**Exercise: comparing bulk modulus and volume per atom across crystals of four elements**

The table below lists the bulk modulus and volume per atom of 6 crystals of four elements, all calculated with PBE in CP2K 2026.2.

| crystal | structure | bulk modulus (GPa) | volume per atom (Å³) |
|---|---|---|---|
| Ba2HfNbO6 | P4/mmm | 160.82 | 14.51 |
| AlIn2P2N | P3m1 | 78.30 | 21.10 |
| Ga4SbAs2P | I-42m | 58.26 | 24.64 |
| AlGaSbAs | Pmm2 | 53.45 | 26.98 |
| AlGaIn2Sb4 | Cm | 38.74 | 33.44 |
| Na2CaIN | P4/mmm | 31.56 | 23.40 |

Of all the crystals listed, AlGaIn2Sb4 has the largest volume per atom, 33.44 Å³, while Ba2HfNbO6 has the smallest, 14.51 Å³. Now compare volume per atom with bulk modulus. On the whole, the crystals with a larger volume per atom are the ones whose bulk modulus is lower. A departure from this is found for AlGaSbAs and Na2CaIN. Although the volume per atom of AlGaSbAs is larger (26.98 Å³ versus 23.40 Å³), its bulk modulus is higher (53.45 GPa versus 31.56 GPa). Among the crystals, 3 contain gallium. Their volume per atom averages 28.35 Å³, and that of the other crystals averages 19.67 Å³.